Calculated Debye temperature and volume per atom of crystals of three elements

This table holds calculated Debye temperature and volume per atom for 12 crystals of three elements. The method is PET-OMAD-S, and the program is UPET.

```
crystal,elastic Debye temperature (K),volume per atom (Å³)
GePb4C3 (P-4m2),218.72,21.186
CdGeAs2 (Aem2),234.80,25.183
Y2ZnCu (Heusler),275.10,21.000
AlGa4As5 (Imm2),318.39,22.765
Al4CuIr (Pmmn),325.94,16.282
HfV2Si3 (Cmmm),378.38,14.133
LaNi2Si2 (I4/mmm),393.55,15.836
Hf2SiC (Pmc2_1),405.51,13.880
Zn3MoN4 (P2_1),420.64,12.296
Hf3CN2 (P2_1/m),507.67,11.661
ScAsO4 (I4_1/amd),587.70,11.679
Nb6CN5 (C2/m),616.77,10.652
```

A larger volume per atom tends to go with a lower Debye temperature. CdGeAs2 and GePb4C3 break the pattern. The volume per atom of CdGeAs2 is larger (25.183 Å³ against 21.186 Å³), but its Debye temperature is higher (234.80 K against 218.72 K). The 3 crystals that contain nitrogen have a mean volume per atom of 11.536 Å³. The others average 17.994 Å³.